# Calculated formation energy and volume per atom of crystals of two elements

Using VASP 6.6.1 with optB88-vdW, I obtained formation energy and volume per atom for 15 crystals of two elements. These are listed in the table.

| crystal | structure | formation energy (eV/atom) | volume per atom (Å³) |
|---|---|---|---|
| InC | rock salt | 1.3951 | 14.126 |
| SnC5 | P3m1 | 1.1231 | 8.853 |
| Te2C | rutile | 1.1180 | 35.951 |
| Au5W3 | Im-3m | 0.7197 | 17.233 |
| CS2 | rutile | 0.1373 | 25.982 |
| AgPt5 | P4/mmm | 0.0060 | 16.014 |
| Th2Ag | I4/mcm | -0.1000 | 28.110 |
| V7Co | I4/mmm | -0.1021 | 12.756 |
| V3Mo5 | Im-3m | -0.1159 | 14.771 |
| Cu5Pt3 | R-3m | -0.1314 | 13.624 |
| TaRu3 | P6_3/mmc | -0.1825 | 14.798 |
| RuGe | P2_13 | -0.1927 | 14.875 |
| MnAs | NiAs type | -0.2061 | 15.784 |
| TaPd3 | P6_3/mmc | -0.4444 | 15.547 |
| HfSe2 | P6_3/mmc | -1.1996 | 25.495 |

In this table, knowing the formation energy of a crystal tells me little about its volume per atom. The largest value of volume per atom in this set, 35.951 Å³, is that of Te2C. The smallest, 8.853 Å³, is that of SnC5. A pair with similar formation energy but distinct volume per atom is SnC5 (1.1231 eV/atom, 8.853 Å³) and Te2C (1.1180 eV/atom, 35.951 Å³).